**Calculated mean nearest-neighbour distance and density for crystals of space group P-3m1**

The table below lists the mean nearest-neighbour distance and density of 11 crystals of space group P-3m1, calculated with PET-OMat-S in UPET 0.3.1.

| crystal | mean nearest-neighbour distance (Å) | density (g/cm³) |
|---|---|---|
| Cs3Sb2I9 | 3.266 | 4.3 |
| RbAgCl2 | 2.967 | 3.8 |
| GeSn2S3 | 2.835 | 4.8 |
| Al6Co2Ni | 2.443 | 4.1 |
| Zr2HfCN2 | 2.274 | 9.0 |
| Mg2CdO3 | 2.183 | 5.3 |
| Na3TaNb2O9 | 2.160 | 5.0 |
| Hf2TiO6 | 2.126 | 8.9 |
| AlGa2N3 | 2.092 | 6.2 |
| Li4ZnFeO4 | 1.989 | 3.9 |
| CsInMo2O8 | 1.930 | 3.7 |

The density was highest for Zr2HfCN2 (9.0 g/cm³) and lowest for CsInMo2O8 (3.7 g/cm³). The data showed no consistent trend between the density and the mean nearest-neighbour distance.